Below are 9 crystals that contain molybdenum. The volume per atom and density in the table come from SevenNet-l3i5 calculations run in SevenNet 0.13.0. The mean atomic mass follows from the formula alone and was not computed.

| crystal | structure | volume per atom (Å³) | density (g/cm³) | mean atomic mass (u) |
|---|---|---|---|---|
| Nb4MoN5 | R-3m | 10.90 | 8.19 | 53.8 |
| MoGe2 | I4/mmm | 15.43 | 8.65 | 80.4 |
| MoC | P6_3mc | 12.19 | 7.35 | 54.0 |
| CoNi2Mo | F-43m | 12.00 | 9.42 | 68.1 |
| TiCo4Mo | F-43m | 12.23 | 8.59 | 63.3 |
| WMoGe | I-4m2 | 17.04 | 11.45 | 117.5 |
| TiCo2Mo2Si3 | Cmcm | 13.33 | 6.88 | 55.2 |
| AlInMo6 | Pm-3 | 16.06 | 9.28 | 89.7 |
| VWMoSi6 | Fmm2 | 13.38 | 6.89 | 55.5 |

There is a tendency for the volume per atom to be larger where the mean atomic mass is higher. Compare CoNi2Mo with TiCo2Mo2Si3: at 68.1 u against 55.2 u, the mean atomic mass of CoNi2Mo is higher, while its volume per atom of 12.00 Å³ is smaller than the 13.33 Å³ of TiCo2Mo2Si3. Nb4MoN5 sits at the low end with a volume per atom of 10.90 Å³, and WMoGe at the high end with 17.04 Å³.